The table lists 8 crystals of four elements together with their effective hole mass and minimum direct gap, as calculated with optB88-vdW in VASP. All geometries come from an earlier relaxation with PBE.

```
crystal,hole mass (mₑ),minimum direct gap (eV)
TiSnPb2O6 (Pmm2),0.638,1.903
Li2ZnSnS4 (I-4),0.603,2.081
TaNbAg2O6 (R3),1.868,2.166
ZrSnPb2O6 (Pmm2),0.694,2.253
Li2WSnO6 (R3),2.931,2.814
Li2TiWO6 (R3),1.942,2.994
Li2HfWO6 (R3),2.215,3.133
Li2ZrWO6 (R3),2.250,3.187
```

As a rough rule here, the larger the minimum direct gap, the larger the effective hole mass. Li2HfWO6 and Li2WSnO6 go against this. The minimum direct gap of Li2HfWO6 is larger (3.133 eV versus 2.814 eV), but its effective hole mass, 2.215 mₑ, is smaller than the 2.931 mₑ of Li2WSnO6.